Table of electron affinity, band gap and ionisation energy: films that contain gallium

The table gives electron affinity, band gap and ionisation energy for 7 films that contain gallium, calculated with PBE+D4 in VASP 6.6.1. All calculations use structures relaxed with PBE.

```
crystal	crystal structure	film	electron affinity (eV)	band gap (eV)	ionisation energy (eV)
Al2Ga2InSb5(11-20)	R3m	8.9 Å	3.9	0.750	4.69
GaAs(110)	zinc blende	16.3 Å	4.2	0.674	4.88
Ga3As2P(010)	Imm2	18.0 Å	4.0	0.960	4.97
GaInSbAs(11-20)	P3m1	4.4 Å	3.6	1.552	5.19
AlGaIn2N4(010)	Cm	8.4 Å	4.5	0.792	5.34
GaN(10-10)	wurtzite	8.4 Å	4.2	1.466	5.63
Ga2O3(100)	C2/m	12.1 Å	5.0	1.978	7.03
```

Crystals with a higher ionisation energy mostly have a larger band gap as well. An exception is GaAs(110). Its ionisation energy, 4.88 eV, is higher than that of Al2Ga2InSb5(11-20), 4.69 eV, but its band gap, 0.674 eV, is smaller than the 0.750 eV of Al2Ga2InSb5(11-20).